# Overview of mean nearest-neighbour distance and surface energy in films that contain carbon

This table collects calculated mean nearest-neighbour distance and surface energy for 16 films that contain carbon, obtained with SevenNet-0 in SevenNet 0.13.0.

\begin{tabular}{lrrrr}
\hline
crystal & crystal structure & film & mean nearest-neighbour distance (Å) & surface energy (J/m²) \\
\hline
GeC5(11-20) & P3m1 & 5.5 Å & 1.4805 & -1.952 \\
Li3LaSeC(11-20) & P3m1 & 4.0 Å & 2.2465 & 0.381 \\
Al2CS(11-20) & R3m & 6.9 Å & 1.9916 & 0.918 \\
SiSnC(11-20) & P3m1 & 7.3 Å & 2.0904 & 1.024 \\
VC(001) & rock salt & 16.5 Å & 2.0274 & 1.459 \\
ZrTa2C3(010) & Immm & 9.1 Å & 2.2009 & 1.594 \\
NbC(001) & rock salt & 6.7 Å & 2.1907 & 1.609 \\
ZrC(001) & rock salt & 14.0 Å & 2.3123 & 1.683 \\
Hf2TiC3(110) & I4/mmm & 9.1 Å & 2.2056 & 1.747 \\
Sc3CoC4(100) & Immm & 5.1 Å & 1.8282 & 1.793 \\
HfTaC2(11-20) & R-3m & 6.4 Å & 2.1496 & 2.931 \\
Zr3NbC4(11-20) & R-3m & 8.2 Å & 2.2312 & 2.967 \\
LiC6(10-10) & P6/mmm & 7.5 Å & 1.4961 & 3.246 \\
ZrTaC2(10-10) & R-3m & 5.6 Å & 2.1252 & 3.374 \\
ScHf2C3(10-10) & P-3m1 & 5.7 Å & 2.1810 & 3.493 \\
ZrHf2C3(10-10) & P-3m1 & 11.3 Å & 2.2460 & 3.606 \\
\hline
\end{tabular}

The data give no sign of a clear connection between surface energy and mean nearest-neighbour distance. The mean surface energy is 2.944 J/m² among the 4 crystals that contain hafnium and 1.508 J/m² among the others. The highest surface energy in the table belongs to ZrHf2C3(10-10) (3.606 J/m²), the lowest to GeC5(11-20) (-1.952 J/m²).